The table lists the bulk modulus and density of 10 crystals of space group Amm2, calculated with PET-OMat-S in UPET.

```
crystal        bulk modulus (GPa)  density (g/cm³)
Co4Ni3PtB4                 249.35             9.81
Co3Cu3W2                   215.94            12.47
VW2N3                      361.05            12.97
Ni5RhMo2                   228.48             9.94
Y2GaRe4GeC2                185.14            11.10
MnFeNi3Pd3                 157.72             9.60
Ti2TaNiPd2Ge3              159.29             9.23
ZrHf2Al3Ni3                136.07             8.26
KHf2BiO6                   136.16             8.09
V2SiGe3                    141.27             6.70
```

VW2N3 had the highest bulk modulus, 361.05 GPa, and ZrHf2Al3Ni3 the lowest, 136.07 GPa. Where the bulk modulus was higher, the density was usually higher too. Co4Ni3PtB4 and Co3Cu3W2 went against this. Co4Ni3PtB4 had the higher bulk modulus, 249.35 GPa against 215.94 GPa, but its density, 9.81 g/cm³, was lower than the 12.47 g/cm³ of Co3Cu3W2.

Calculations of this kind do not tell whether every crystal here can be made. Some of them exist only on paper.